### Table of density of states near the Fermi level, change in volume per atom and distance to the site's neighbours for manganese-doped crystals

The table below covers 6 manganese-doped crystals. Its columns give the density of states near the Fermi level, change in volume per atom and distance to the site's neighbours. None of these values was measured. They come from LDA calculations in the unnamed code.

| crystal | crystal structure | defect | DOS within 0.4 eV of the Fermi level (states/eV per atom) | change in volume (%) | mean distance to neighbours (Å) |
|---|---|---|---|---|---|
| TiCoNiSi6 | I4mm | Mn-doped, cell of 36 atoms | 0.41 | 0.323 | 2.2986 |
| Co3Ni2Si10 | C2/m | Mn-doped, cell of 30 atoms | 0.33 | 0.422 | 2.2904 |
| CoNi3Si8 | P4/mmm | Mn-doped, cell of 48 atoms | 0.18 | -0.191 | 2.2790 |
| Ru3OsB8 | Amm2 | Mn-doped, cell of 36 atoms | 0.22 | -1.177 | 2.1150 |
| FeCoNi2B4 | Pm | Mn-doped, cell of 32 atoms | 0.41 | 0.174 | 2.0688 |
| SiGe2C | R3m | Mn-doped, cell of 28 atoms | 0.18 | -2.966 | 1.8876 |

In most cases a larger change in volume per atom goes with a larger distance to the site's neighbours. The tendency does not always hold. For Mn-doped Co3Ni2Si10 the change in volume per atom is 0.422 %, for Mn-doped TiCoNiSi6 it is 0.323 %. The distance to the site's neighbours of Mn-doped Co3Ni2Si10 is 2.2904 Å, which is smaller than the 2.2986 Å of Mn-doped TiCoNiSi6. Mn-doped Co3Ni2Si10 has the largest change in volume per atom in the table, at 0.422 %. Mn-doped SiGe2C has the smallest change in volume per atom, at -2.966 %.